**Estimated Vickers hardness and minimum optical phonon frequency of crystals that contain nitrogen**

I calculated the estimated Vickers hardness and minimum optical phonon frequency of 14 crystals that contain nitrogen with SevenNet-l3i5, using SevenNet, and the values are collected in the table below.

| crystal | estimated Vickers hardness (GPa) | min. optical phonon at Γ (cm⁻¹) |
|---|---|---|
| BN (wurtzite) | 42 | 429.4 |
| SiGe5N8 (R-3m) | 23 | 126.8 |
| AlN (wurtzite) | 17 | 237.3 |
| Al5GaN6 (R3) | 17 | 197.7 |
| GaAl3N4 (P-43m) | 16 | 237.9 |
| Si3Ge2SnN8 (C2) | 14 | 119.3 |
| AlGa4InN6 (P3m1) | 13 | 63.6 |
| Ga3In2N5 (C2) | 10 | 128.6 |
| Ge3Sn3N8 (P-6) | 8 | -40.5 |
| InN (wurtzite) | 8 | 85.5 |
| In4AsP2N (R3m) | 4 | 43.1 |
| Al3GaIn2As3N3 (Cm) | 4 | 70.0 |
| Ga7As5N2 (R3m) | 4 | 28.5 |
| AlIn5As4N2 (Pmm2) | 3 | 34.8 |

- Of all the crystals here, BN has the highest estimated Vickers hardness, 42 GPa, and AlIn5As4N2 the lowest estimated Vickers hardness, 3 GPa.
- Where the minimum optical phonon frequency is higher, the estimated Vickers hardness is mostly higher as well.
- I'd point out GaAl3N4 and SiGe5N8 as a counterexample. GaAl3N4 has a minimum optical phonon frequency of 237.9 cm⁻¹ and SiGe5N8 one of 126.8 cm⁻¹, while their estimated Vickers hardnesses are 16 GPa and 23 GPa, so the estimated Vickers hardness of GaAl3N4 is lower.
- In4AsP2N and Ge3Sn3N8 likewise do not fit. Although the minimum optical phonon frequency of In4AsP2N is higher (43.1 cm⁻¹ versus -40.5 cm⁻¹), In4AsP2N has an estimated Vickers hardness of 4 GPa, which is lower than the 8 GPa I got for Ge3Sn3N8.

In the phonon table, I've written imaginary frequencies as negative numbers. Any negative entry therefore means the structure is not stable in this form. One caveat: calculations of this sort cannot confirm that every crystal here can be made, and some are only known on paper.